Calculations with VASP at the optB88-vdW level yielded the densities of states near the Fermi level reported below for 15 crystals that contain oxygen. All calculations were carried out on structures that had been relaxed beforehand using PBEsol. The column of mean atomic masses is derived from the formulas and is not a result of the calculations.

| crystal | DOS within 0.2 eV of the Fermi level (states/eV per atom) | mean atomic mass (u) |
|---|---|---|
| AlCuSO (R3m) | 0.10 | 34.6 |
| La2CuO4 (I4/mmm) | 0.14 | 57.9 |
| Sr2TiNbO6 (I4/m) | 0.22 | 41.2 |
| Sr2HfTaO6 (I4/m) | 0.22 | 63.1 |
| Li2AlNiO4 (C2/m) | 0.25 | 20.4 |
| Sr2HfRuO6 (I4/m) | 0.28 | 55.1 |
| WMoO5 (Amm2) | 0.30 | 51.4 |
| SnPbSO2 (I4mm) | 0.35 | 78.0 |
| Mn2CdGeO6 (P-3m1) | 0.37 | 39.1 |
| InBiTeO (P4/nmm) | 0.40 | 116.8 |
| SnPbSeO2 (I4mm) | 0.42 | 87.4 |
| CdCu2SiO4 (P-3m1) | 0.42 | 41.4 |
| Sr2RuSnO6 (I4/m) | 0.50 | 49.1 |
| TiNbO4 (P-4m2) | 0.71 | 34.1 |
| YO (zinc blende) | 0.76 | 52.5 |

Of all entries, YO shows the highest density of states near the Fermi level, 0.76 states/eV per atom, and AlCuSO the lowest, 0.10 states/eV per atom. Comparing the mean atomic mass with the density of states near the Fermi level, we find no clear trend in this table. Averaged over the 3 crystals that contain copper, the density of states near the Fermi level is 0.22 states/eV per atom, compared with 0.40 states/eV per atom for the others.